The 11 crystals that contain beryllium in this table are compared by volume per atom, band gap and Fermi velocity. The calculations used PBEsol and were run in VASP 6.6.1. The mean atomic mass follows from the formula of each crystal and therefore does not depend on the calculations.

\begin{tabular}{lrrrrr}
\hline
crystal & structure & mean atomic mass (u) & volume per atom (Å³) & band gap (eV) & mean Fermi velocity (×10⁵ m/s) \\
\hline
BeGeBi2 & P3m1 & 125 & 27.51 & 0.00 & 5.22 \\
BeGeSb2 & P3m1 & 81 & 25.00 & 0.00 & 4.94 \\
BeSnS2 & P-4m2 & 48 & 20.91 & 0.00 & 3.67 \\
BeTe & NiAs type & 68 & 18.75 & 0.00 & 5.69 \\
BeTe & rock salt & 68 & 18.67 & 0.00 & 6.90 \\
Be3In & P-6m2 & 35 & 13.25 & 0.00 & 8.08 \\
BeAu & R-3m & 103 & 13.19 & 0.00 & 9.16 \\
HfBe2 & P6/mmm & 66 & 12.84 & 0.00 & 4.86 \\
HfBe2Co & Heusler & 64 & 11.34 & 0.00 & 4.32 \\
CrBe2Co & Heusler & 32 & 9.26 & 0.00 & 3.34 \\
MnBe2Co & Heusler & 33 & 9.03 & 0.00 & 4.55 \\
\hline
\end{tabular}

The volume per atom is largest for BeGeBi2 (27.51 Å³) and smallest for MnBe2Co (9.03 Å³). Sorted by volume per atom, the crystals fall roughly into the same order by mean atomic mass. A larger volume per atom usually comes with a higher mean atomic mass. The tendency does not hold for BeSnS2 and BeAu. The volume per atom of BeSnS2, 20.91 Å³, is larger than that of BeAu, 13.19 Å³, but its mean atomic mass, 48 u, is lower than the 103 u of BeAu. The band gaps given here were calculated with PBEsol and are therefore usually smaller than measured ones.